Crystals that contain gallium and their mean nearest-neighbour distance, density and band gap

Here we collect 13 crystals that contain gallium. For each one the table gives the mean nearest-neighbour distance, density and band gap, calculated with LDA using CP2K.

```
crystal	structure	mean nearest-neighbour distance (Å)	density (g/cm³)	band gap (eV)
Ga3AlN4	Pm	1.9057	5.53	2.506
GaInN2	I-42d	1.9970	6.74	0.518
AlGa2BP4	Cm	2.1523	3.58	0.817
GaAl3As4	P-4m2	2.4363	4.19	1.485
Ga4GeSb2Te	I-42m	2.5064	5.62	0.164
LaGa3Cu	I4mm	2.5416	7.51	0.000
GaAlSb2	P-4m2	2.6310	5.03	0.451
Ga4BiSb3	Pmm2	2.6331	6.22	0.000
Al3GaInSb5	Pm	2.6447	4.96	0.360
CaGa2	P6/mmm	2.6937	4.85	0.000
Al3GaTe4	I422	2.7848	5.19	0.000
GaInSbAs	C2/m	2.7984	7.18	0.000
Zr10AlGaSn6	P-31m	2.8212	7.81	0.000
```

If you compare pairs of crystals, the one with the larger mean nearest-neighbour distance mostly has the smaller band gap. Not every pair follows this. For Al3GaInSb5 the mean nearest-neighbour distance is 2.6447 Å and the band gap is 0.360 eV. For LaGa3Cu they are 2.5416 Å and 0.000 eV. So the larger mean nearest-neighbour distance here comes with the larger band gap. Zr10AlGaSn6 comes out on top in mean nearest-neighbour distance, at 2.8212 Å, while Ga3AlN4 sits at the bottom with 1.9057 Å.

Whether all of these crystals can be made is not something these calculations answer. Some of them exist only on paper so far.